**Table of density and mean nearest-neighbour distance for crystals that contain strontium**

For 19 crystals that contain strontium, the table gives the density and mean nearest-neighbour distance as calculated with PET-OMat-S in UPET 0.3.1. The mean atomic mass is not computed but derived from the chemical formula.

| crystal | structure | density (g/cm³) | mean nearest-neighbour distance (Å) | mean atomic mass (u) |
|---|---|---|---|---|
| SrLi | CsCl type | 2.061 | 3.6716 | 47.3 |
| SrZnO2 | Pnma | 5.377 | 2.1374 | 46.2 |
| Sr2Au2BiAs | Amm2 | 8.368 | 2.9621 | 142.2 |
| SrMnO3 | I4/mcm | 5.425 | 2.0762 | 38.1 |
| Sr2CaMgCu4P4 | C2/m | 4.520 | 2.5596 | 51.5 |
| BaSrTa2O6 | Amm2 | 8.263 | 2.1900 | 68.3 |
| SrEuO2 | Pm | 6.624 | 2.5511 | 67.9 |
| BaSrNi2S6 | P-6m2 | 4.194 | 2.4766 | 53.5 |
| SrEuHfSnO6 | F-43m | 7.503 | 2.2310 | 63.3 |
| Sr2ScTaO6 | Pmm2 | 6.036 | 2.1329 | 49.7 |
| BaSrZrSnO6 | F-43m | 6.053 | 2.2577 | 53.1 |
| Sr2TaAlO6 | P4/mmm | 6.437 | 2.1009 | 47.9 |
| Ba2SrPt3Sb3 | R32 | 8.214 | 2.9522 | 145.9 |
| Sr2ZrTiO6 | P4/mmm | 5.087 | 2.1667 | 41.0 |
| Sr2HfTiO6 | P4/mmm | 6.227 | 2.1531 | 49.8 |
| SrVN2 | P2_1/c | 4.519 | 2.0269 | 41.6 |
| Sr2MnO3 | Immm | 5.083 | 2.1648 | 46.4 |
| SrMnAuAs2 | I-4m2 | 7.314 | 2.7704 | 97.9 |
| SrZnPdSi2 | I-4m2 | 5.577 | 2.6334 | 63.1 |

The mean nearest-neighbour distance ranges from 2.0269 Å for SrVN2 to 3.6716 Å for SrLi. As a tendency, a higher mean atomic mass is found together with a larger mean nearest-neighbour distance. Against this tendency, SrLi has a larger mean nearest-neighbour distance than BaSrTa2O6 (3.6716 Å and 2.1900 Å) and still a lower mean atomic mass (47.3 u and 68.3 u).